Status of the minimum direct gaps calculations for crystals of space group Pna2_1

I have now computed minimum direct gaps for 6 crystals of space group Pna2_1 with LDA, running SIESTA, and the results are collected in the following table. For the structures I used geometries previously relaxed with r2SCAN. The mean atomic mass column is taken from the formulas and not from any of the runs.

```
crystal,minimum direct gap (eV),mean atomic mass (u)
ScAlN2,2.940,24.99
InAlN2,1.754,42.45
ZnSiN2,3.970,30.37
NbSbO4,2.708,46.44
ZnGeN2,2.129,41.51
MnSiN2,1.255,27.76
```

The values of mean atomic mass do not follow the minimum direct gap in any obvious way. ZnSiN2 comes out with the largest minimum direct gap in the table, 3.970 eV, while the smallest minimum direct gap, 1.255 eV, belongs to MnSiN2.